### Change in volume per atom and distance to the site's neighbours in a set of point defects in crystals that contain platinum

Below are the change in volume per atom and distance to the site's neighbours of 9 point defects in crystals that contain platinum. We calculated them with rev-vdW-DF2, using CP2K.

\begin{tabular}{lrrrr}
\hline
crystal & crystal structure & defect & change in volume (\%) & mean distance to neighbours (Å) \\
\hline
CsRbPtI6 & F-43m & Ba-doped, cell of 36 atoms & -1.80 & 3.9104 \\
PtSb2 & Pa-3 & 6.25\% Pb & 0.90 & 2.8350 \\
PtTeSe & C2/m & 12.5\% In & 1.32 & 2.7753 \\
PtSi & Pnma & 25\% Ag & 3.67 & 2.7616 \\
Al3Ni2Pt & Cmmm & 16.7\% Ga & 0.46 & 2.7410 \\
Pt3Se5S & P3m1 & 5\% Sb & 0.14 & 2.6785 \\
Pt3Se4S2 & P3m1 & Cl-doped, cell of 36 atoms & 0.53 & 2.6111 \\
PdPtRu2Si4 & Pm & 12.5\% Zn & 0.98 & 2.5871 \\
PdPtTe2 & R3m & 12.5\% As & -1.95 & 2.4740 \\
\hline
\end{tabular}

PtSi with 25% Ag has the largest change in volume per atom in the table, at 3.67 %. PdPtTe2 with 12.5% As has the smallest change in volume per atom, at -1.95 %. These crystals show no clear relation between distance to the site's neighbours and change in volume per atom. Compare PtSi with 25% Ag and Al3Ni2Pt with 16.7% Ga. The distance to the site's neighbours is nearly equal, 2.7616 Å against 2.7410 Å, but the change in volume per atom is not: 3.67 % for PtSi with 25% Ag, 0.46 % for Al3Ni2Pt with 16.7% Ga.